Crystals of space group Fm-3m, calculated Young's modulus, longitudinal speed of sound and mean nearest-neighbour distance

Listed here are 12 crystals of space group Fm-3m with their Young's modulus, longitudinal speed of sound and mean nearest-neighbour distance. I obtained every value from PBEsol calculations run in Quantum ESPRESSO 7.5.

```
crystal     Young's modulus (GPa)  longitudinal speed of sound (km/s)  mean nearest-neighbour distance (Å)
Sr2TiMnO6                     295                                 7.9                               2.0559
CaGe2PbO6                     295                                 6.8                               2.0543
TiSiPb2O6                     281                                 6.3                               2.0132
NbVIr6                        567                                 5.9                               2.7152
HfTiPb2O6                     200                                 5.5                               2.1409
VW3                           339                                 5.3                               2.6890
NbW3                          342                                 5.3                               2.7507
Ba2LiBrO6                     122                                 5.1                               2.0656
KBa2BrO6                      104                                 5.1                               2.1010
KW3                           158                                 4.2                               2.8175
Cs2NaAlCl6                     34                                 3.5                               2.6340
Rb2MnF6                        22                                 2.8                               2.0792
```

The longitudinal speed of sound ranges from 2.8 km/s for Rb2MnF6 to 7.9 km/s for Sr2TiMnO6. Crystals with a higher longitudinal speed of sound mostly have a higher Young's modulus as well.

The tendency does not hold for TiSiPb2O6 and NbW3. Although TiSiPb2O6 has the higher longitudinal speed of sound, 6.3 km/s compared with 5.3 km/s, its Young's modulus of 281 GPa is lower than the 342 GPa of NbW3. Sr2TiMnO6 and NbVIr6 likewise go against the tendency. Although Sr2TiMnO6 has the higher longitudinal speed of sound of the two, at 7.9 km/s versus 5.9 km/s for NbVIr6, its Young's modulus of 295 GPa is lower than that of NbVIr6, which is 567 GPa. Taking only the 3 crystals that contain titanium, the mean longitudinal speed of sound is 6.6 km/s, compared with 4.9 km/s for all other entries.

The calculations do not establish that each of these crystals can be made, and some of them are purely hypothetical.